Listed below are 11 crystals of four elements with their effective hole mass and effective electron mass, all calculated in VASP 6.6.1 with PBEsol.

| crystal | structure | hole mass (mₑ) | electron mass (mₑ) |
|---|---|---|---|
| Li2SnTeO6 | R3 | 2.4 | 0.472 |
| BaTiPb2O6 | P4mm | 1.6 | 0.252 |
| Ca3NbAlO7 | I4mm | 1.3 | 0.402 |
| BaCaTi2O6 | Pmm2 | 1.2 | 0.669 |
| TaNb3Ru4Sb4 | P-43m | 0.7 | 0.280 |
| AlGaAg2S4 | P222_1 | 0.5 | 0.177 |
| Mg6As2PBr3 | R32 | 0.5 | 0.201 |
| KAgSb2S4 | C2 | 0.4 | 0.318 |
| Mg5HgTe4Se2 | P3m1 | 0.3 | 0.112 |
| Mg4Cd4Te7Se | P3m1 | 0.3 | 0.110 |
| AlGa2InP4 | Pm | 0.2 | 0.142 |

A larger effective hole mass mostly goes with a larger effective electron mass. BaTiPb2O6 runs against this: its effective hole mass is larger than that of BaCaTi2O6 (1.6 mₑ against 1.2 mₑ), yet its effective electron mass is smaller (0.252 mₑ against 0.669 mₑ). Of the crystals listed, BaCaTi2O6 has the largest effective electron mass, at 0.669 mₑ, and Mg4Cd4Te7Se the smallest, at 0.110 mₑ.